Computed change in volume per atom and distance to the site's neighbours for point defects in crystals that contain sulfur

I've put the change in volume per atom and distance to the site's neighbours of 11 point defects in crystals that contain sulfur into the table below. The figures come from CHGNet 0.3.0+D3(BJ) calculations run in the chgnet package.

```
crystal    crystal structure                      defect  change in volume (%)  mean distance to neighbours (Å)
Hf3SeS5                 P3m1  Ta-doped, cell of 36 atoms                  -1.3                           2.5381
Ga3InS4                 P3m1  Si-doped, cell of 32 atoms                  -0.6                           2.2577
MoS2                P6_3/mmc                      25% Cu                  -0.4                           2.3439
ZrHfSe2S2               P3m1  Cl-doped, cell of 24 atoms                   0.1                           2.6415
WMo3S8                    Cm  Ta-doped, cell of 48 atoms                   0.4                           2.4456
ZnS                 wurtzite  Ti-doped, cell of 36 atoms                   0.5                           2.3653
WMoS4                  P-6m2                    6.25% Cl                   0.5                           2.4888
GaInSeS                 P3m1                    8.33% As                   0.7                           2.5991
SnSeS                     Cm                    8.33% Bi                   1.0                           2.8424
Sn4Se5S3                  Cm  Cl-doped, cell of 24 atoms                   1.1                           2.7549
Hg3SeS2                   C2  Bi-doped, cell of 24 atoms                   2.7                           2.8841
```

On the whole, crystals with a larger change in volume per atom also have a larger distance to the site's neighbours, though not without exceptions. The trend breaks down for Ti-doped ZnS and Ta-doped Hf3SeS5. Although Ti-doped ZnS has the larger change in volume per atom of the two (0.5 % and -1.3 %), its distance to the site's neighbours is smaller than that of Ta-doped Hf3SeS5 (2.3653 Å and 2.5381 Å). The same happens with WMoS4 with 6.25% Cl and Cl-doped ZrHfSe2S2. WMoS4 with 6.25% Cl has the larger change in volume per atom, at 0.5 % compared with 0.1 %, and yet its distance to the site's neighbours is smaller, at 2.4888 Å compared with 2.6415 Å for Cl-doped ZrHfSe2S2. Bi-doped Hg3SeS2 has the largest change in volume per atom in the table, at 2.7 %, and Ta-doped Hf3SeS5 the smallest, at -1.3 %.